## Crystals that contain hafnium compared by band gap, effective electron mass and density

Each row is one of 12 crystals that contain hafnium. The columns give band gap, effective electron mass and density. Every value was calculated with PBE, using VASP 6.6.1.

```
crystal                 band gap (eV)  electron mass (mₑ)  density (g/cm³)
Hf2InAgO6 (I-42m)               0.918               0.286              8.7
HfGeO4 (Pmn2_1)                 1.855               0.350              7.8
Ba4ZrHfSn2O12 (I4/mmm)          1.933               0.299              7.0
K2Li2HfTiN4 (I-42m)             2.001               0.727              3.8
Zr2HfSnPb4O12 (I4mm)            2.294               0.342              8.5
HfGe3F10 (Pmmm)                 2.710               0.538              5.6
BaSrHfSnO6 (R-3m)               2.735               0.359              7.1
RbYHf2O6 (P4/mmm)               3.019               0.527              7.5
SrHf2PbO6 (Pmm2)                3.328               1.070              8.6
Zr2HfTiO8 (I-42m)               3.377               2.935              6.6
Zr2HfSiO8 (I-42m)               4.025               1.536              6.6
BaCaHf2O6 (I-42m)               4.076               0.899              7.5
```

The trend is positive. A larger band gap usually comes with a larger effective electron mass. Compare BaSrHfSnO6 with K2Li2HfTiN4. The band gap of BaSrHfSnO6 is larger, at 2.735 eV against 2.001 eV. The effective electron mass of BaSrHfSnO6 is smaller, at 0.359 mₑ against 0.727 mₑ. This breaks the trend. One more case is BaCaHf2O6 against Zr2HfTiO8. For band gap, BaCaHf2O6 has 4.076 eV and Zr2HfTiO8 has 3.377 eV. For effective electron mass, BaCaHf2O6 has 0.899 mₑ and Zr2HfTiO8 has 2.935 mₑ. BaCaHf2O6 thus combines the larger band gap with the smaller effective electron mass. Split the table by whether the crystals contain zirconium. The 4 that do average 1.278 mₑ in effective electron mass. The rest average 0.595 mₑ. SrHf2PbO6 and Zr2HfTiO8 have nearly the same band gap: 3.328 eV and 3.377 eV. Their effective electron masses differ clearly: 1.070 mₑ and 2.935 mₑ.